### On the surface energy, density of states near the Fermi level, mean nearest-neighbour distance and work function of films with (11-20) faces that contain molybdenum

Using GPAW with PBEsol, we computed surface energy, density of states near the Fermi level, mean nearest-neighbour distance and work function for 16 films with (11-20) faces that contain molybdenum. The values follow.

| crystal | crystal structure | film | surface energy (J/m²) | DOS within 0.2 eV of the Fermi level (states/eV per atom) | mean nearest-neighbour distance (Å) | work function (eV) |
|---|---|---|---|---|---|---|
| KAgMo2C2(11-20) | P-6m2 | 7.8 Å | 1.18 | 0.493 | 2.2232 | 2.92 |
| TiMoC(11-20) | P3m1 | 6.0 Å | 3.34 | 0.878 | 2.0366 | 3.58 |
| TiMoC2(11-20) | R-3m | 6.1 Å | 3.26 | 0.518 | 2.0501 | 4.19 |
| TaMoC2(11-20) | P-6m2 | 5.9 Å | 3.35 | 0.688 | 2.0738 | 4.21 |
| RuMo(11-20) | WC type | 6.9 Å | 3.03 | 1.161 | 2.5819 | 4.22 |
| WMoC(11-20) | P3m1 | 6.1 Å | 3.51 | 0.818 | 2.0610 | 4.30 |
| MoC(11-20) | WC type | 8.7 Å | 3.75 | 0.463 | 2.1134 | 4.32 |
| OsMo(11-20) | WC type | 6.9 Å | 3.29 | 1.007 | 2.5769 | 4.38 |
| IrMo(11-20) | WC type | 6.9 Å | 3.47 | 1.128 | 2.6070 | 4.44 |
| WMoC2(11-20) | P-6m2 | 4.3 Å | 4.00 | 0.697 | 2.0709 | 4.47 |
| TaNb3Mo2(11-20) | P-3m1 | 4.6 Å | 2.69 | 1.312 | 2.6207 | 4.53 |
| LiMoC2(11-20) | R-3m | 6.1 Å | 1.19 | 0.294 | 1.9804 | 4.60 |
| MoP(11-20) | WC type | 11.2 Å | 2.71 | 0.736 | 2.4090 | 4.62 |
| MoSiC2(11-20) | R3m | 7.7 Å | 2.08 | 0.461 | 1.8853 | 4.68 |
| NbMoB4(11-20) | P6/mmm | 6.2 Å | 2.64 | 0.261 | 1.9440 | 4.98 |
| MoB2(11-20) | P6/mmm | 13.6 Å | 2.55 | 0.525 | 1.9442 | 5.32 |

A higher density of states near the Fermi level mostly goes with a larger mean nearest-neighbour distance. Compared with KAgMo2C2(11-20), TiMoC(11-20) has a higher density of states near the Fermi level (0.878 states/eV per atom, 0.493 states/eV per atom) and still a smaller mean nearest-neighbour distance (2.0366 Å, 2.2232 Å). The highest density of states near the Fermi level belongs to TaNb3Mo2(11-20) (1.312 states/eV per atom), the lowest to NbMoB4(11-20) (0.261 states/eV per atom).